# Table of formation energy, volume per atom and maximum atomic spin moment for crystals of space group Pn-3m

For each of 13 crystals of space group Pn-3m, the table gives the formation energy, volume per atom and maximum atomic spin moment as calculated with PBE in VASP.

```
crystal      formation energy (eV/atom)  volume per atom (Å³)  max. spin moment of an atom (μB)
V2MnGa2Ni3                        -0.26                  12.1                              0.00
Ni2Hg3Sb3                          0.38                  21.6                              0.00
V2Ga2FeRu3                        -0.38                  13.2                              0.00
Li3Ni2Ge3                         -0.33                  12.9                              0.00
V2MnGa2Co3                        -0.29                  11.9                              0.73
CrGa2Co3W2                        -0.02                  12.9                              0.74
MnGa2Ni3W2                         0.01                  12.9                              0.93
V2CrGa2Co3                        -0.26                  12.1                              1.33
Ga2FeCo3Mo2                       -0.07                  12.8                              1.37
V2Ga2FeNi3                        -0.27                  12.2                              1.53
Mn3Ag2Ge3                          0.28                  16.0                              3.46
Li2MnCd2Si3                        0.29                  17.3                              3.83
Li2MnAg2Ge3                        0.07                  16.8                              3.98
```

At 21.6 Å³, the volume per atom of Ni2Hg3Sb3 is the largest in the table. The volume per atom of V2MnGa2Co3, at 11.9 Å³, is the smallest. Crystals with a higher formation energy tend to have a larger volume per atom as well. Compare V2MnGa2Ni3 with V2Ga2FeRu3: the formation energy is -0.26 eV/atom for V2MnGa2Ni3 and -0.38 eV/atom for V2Ga2FeRu3, so higher for V2MnGa2Ni3, whereas the volume per atom of V2MnGa2Ni3, 12.1 Å³, is smaller than that of V2Ga2FeRu3, 13.2 Å³. The comparison of V2CrGa2Co3 with Li3Ni2Ge3 gives a further exception. The formation energy is -0.26 eV/atom for V2CrGa2Co3 and -0.33 eV/atom for Li3Ni2Ge3, so V2CrGa2Co3 has the higher formation energy, yet its volume per atom of 12.1 Å³ is smaller than the value of 12.9 Å³ for Li3Ni2Ge3. Of the crystals listed, 8 contain gallium. Their mean volume per atom is 12.5 Å³, compared with 16.9 Å³ for the others.